### Results for crystals of the Cu3Au type: bulk modulus, Poisson's ratio, transverse speed of sound and elastic constant C11

For 11 crystals of the Cu3Au type, I calculated the bulk modulus, Poisson's ratio, transverse speed of sound and elastic constant C11 with PBEsol in VASP 6.6.1, and the results are in the table below.

```
crystal  bulk modulus (GPa)  Poisson's ratio  transverse speed of sound (km/s)  C11 (GPa)
TiAl3                112.12             0.23                               4.6     196.69
Ni3Si                239.46             0.29                               3.8     352.52
Ni3Cu                210.90             0.31                               3.1     280.40
Sc3Zn                 64.25             0.25                               3.0     104.43
ZrCo3                193.40             0.32                               2.9     257.19
ScIr3                274.10             0.30                               2.7     372.72
ZrZn3                109.55             0.30                               2.6     146.88
ZrPt3                251.45             0.30                               2.6     378.71
GdPt3                194.64             0.32                               2.1     277.20
InPd3                173.56             0.37                               2.1     205.79
ZrHg3                102.55             0.36                               1.5     124.03
```

In terms of bulk modulus, the range runs from 64.25 GPa for Sc3Zn up to 274.10 GPa for ScIr3. There is a tendency for a higher bulk modulus to come with a higher elastic constant C11. Compare ScIr3 with ZrPt3. The bulk modulus of ScIr3 is higher (274.10 GPa against 251.45 GPa), and still its elastic constant C11 of 372.72 GPa is lower than that of ZrPt3, which is 378.71 GPa.